For 15 crystals that contain lutetium, the maximum atomic spin moment and formation energy were calculated with PBE+U in VASP and are given below.

```
crystal,structure,max. spin moment of an atom (μB),formation energy (eV/atom)
Gd2Lu2C7,P2_1/c,6.9,-0.263
Eu2Lu3Si3,P6_3/mcm,6.7,-0.444
LuMn4Cu3O12,Im-3,3.7,-1.834
Sr2LuNi3O8,P4/mmm,1.6,-2.144
LuCr3CuO8,P3m1,2.7,-2.245
NaLuMn2O6,Pmn2_1,3.1,-2.407
LuMn2O4,I4_1/a,3.5,-2.593
LuMn3B4O12,R32,4.1,-2.651
Lu2Mn2Ga2O9,Pbam,3.8,-2.664
LiLuCrO4,P4/nmm,2.3,-2.682
K3LuV2O8,P-3m1,0.0,-2.754
Ba3LuV4O12,R-3m,1.8,-2.906
Sr2LuV3O8,P4mm,1.9,-2.954
Lu2Mn2O5,Pbam,4.5,-2.970
EuLu2O4,Pnma,6.7,-3.829
```

In this set, knowing the maximum atomic spin moment gives no useful indication of the formation energy. Gd2Lu2C7 has the highest formation energy in the table (-0.263 eV/atom), and EuLu2O4 has the lowest formation energy (-3.829 eV/atom).